## Survey of mean nearest-neighbour distance, band gap and ionisation energy across films that contain selenium

For each of 12 films that contain selenium, the mean nearest-neighbour distance, band gap and ionisation energy given in the table were obtained from PBE calculations carried out with VASP.

```
crystal            crystal structure                     film  mean nearest-neighbour distance (Å)  band gap (eV)  ionisation energy (eV)
MgZn4SeS4(11-20)                 R3m                    5.9 Å                                2.326           2.61                   6.129
Al2SeS(100)                   Pmn2_1                    5.6 Å                                2.275           0.60                   5.011
Pb5SeS4(100)                    C2/m                   12.3 Å                                2.798           1.00                   4.784
Sn4PbSe5(100)                 I4/mmm                    4.3 Å                                2.796           1.24                   4.760
SnPbSeS(11-20)                   R3m                    4.3 Å                                2.695           1.39                   4.690
TiSnSe4(110)                    Imma                    5.3 Å                                2.512           0.49                   5.620
Zn2CdSe3(010)                   Imm2                    6.2 Å                                2.475           1.69                   5.749
BiSb3Te3Se3(010)                  Cm                    4.2 Å                                2.681           1.51                   4.985
Bi2Sb2Te3Se3(010)                 Cm                    6.3 Å                                2.732           0.71                   4.799
Mg2SeS(11-20)                   P3m1                   10.3 Å                                2.464           2.93                   6.221
Zn4SeS3(10-10)                     –  13 Å, Se at the surface                                2.348           1.72                   5.539
CdPbTeSe(11-20)                  R3m                    4.4 Å                                2.706           2.01                   5.230
```

- The mean nearest-neighbour distance ranges from 2.275 Å for Al2SeS(100) to 2.798 Å for Pb5SeS4(100).
- For most pairs of crystals in the table, the one with the higher ionisation energy has the smaller mean nearest-neighbour distance.
- An exception is Zn2CdSe3(010). Its ionisation energy (5.749 eV) is higher than that of Al2SeS(100) (5.011 eV), yet its mean nearest-neighbour distance, 2.475 Å, is larger than the 2.275 Å of Al2SeS(100).